### Calculated formation energy and volume per atom for crystals of space group P-3m1 that contain nitrogen

I ran PET-OMat-S calculations in UPET 0.3.1 on 11 crystals of space group P-3m1 that contain nitrogen, and the table below collects their formation energy and volume per atom.

| crystal | formation energy (eV/atom) | volume per atom (Å³) |
|---|---|---|
| Fe2N | 0.03 | 9.5 |
| WMo2N3 | −0.42 | 10.1 |
| Ta2N3 | −0.82 | 10.5 |
| ZrNb2N3 | −1.22 | 11.4 |
| GaIn2N3 | 0.20 | 12.0 |
| LuSc2N3 | −1.94 | 12.2 |
| Zr2CN | −1.25 | 12.6 |
| Ti8Al4CN3 | −1.08 | 13.5 |
| Y2InN3 | −1.11 | 14.2 |
| Hf2SeN2 | −1.71 | 15.1 |
| In2PN | 0.41 | 17.3 |

The largest volume per atom in the table belongs to In2PN, at 17.3 Å³, and the smallest to Fe2N, at 9.5 Å³. Sorting by formation energy does not bring the volume per atom into any recognisable order. The 3 crystals that contain indium have a mean volume per atom of 14.5 Å³. The others average 11.9 Å³.